Elastic constant C13 and mean nearest-neighbour distance of crystals of space group P-6m2

Below are the elastic constant C13 and mean nearest-neighbour distance of 16 crystals of space group P-6m2. Each value comes from a MACE-MPA-0 calculation carried out in MACE.

| crystal | C13 (GPa) | mean nearest-neighbour distance (Å) |
|---|---|---|
| TaMoC2 | 260.6 | 2.2187 |
| W2MoN3 | 252.6 | 2.1677 |
| ZrHfW2N4 | 145.6 | 2.2045 |
| Y2ScAlO6 | 117.4 | 2.0268 |
| Hf6AlSiC4 | 108.6 | 2.3731 |
| ZnCdO2 | 93.3 | 2.1670 |
| Co2SeS | 63.6 | 2.3917 |
| Cr3Fe3Sn2 | 45.0 | 2.4235 |
| Cr3Co3Bi2 | 39.2 | 2.4703 |
| Al2GaInS6 | 36.8 | 2.4601 |
| AlSb2P3 | 32.1 | 2.5140 |
| Cd4As2Se | 18.7 | 2.6148 |
| Mg3BiAs2P | 10.3 | 2.6116 |
| K3ICl2 | 8.1 | 3.2894 |
| Ba6SiTeN2 | 7.1 | 2.8975 |
| Na3BrCl2 | 6.9 | 2.9092 |

Among these crystals, Na3BrCl2 has the lowest elastic constant C13, 6.9 GPa, and TaMoC2 the highest, 260.6 GPa. Crystals with a larger mean nearest-neighbour distance tend to have a lower elastic constant C13. TaMoC2 and Y2ScAlO6 provide a counterexample. The mean nearest-neighbour distance of TaMoC2 is larger (2.2187 Å against 2.0268 Å), but the elastic constant C13 of TaMoC2 is higher (260.6 GPa against 117.4 GPa). ZrHfW2N4 and ZnCdO2 also go against the tendency. With 2.2045 Å for ZrHfW2N4 and 2.1670 Å for ZnCdO2, ZrHfW2N4 has the larger mean nearest-neighbour distance, and yet its elastic constant C13 of 145.6 GPa is higher than that of ZnCdO2 at 93.3 GPa. The comparison of W2MoN3 with ZrHfW2N4 shows that a similar mean nearest-neighbour distance (2.1677 Å and 2.2045 Å) does not imply a similar elastic constant C13 (252.6 GPa and 145.6 GPa).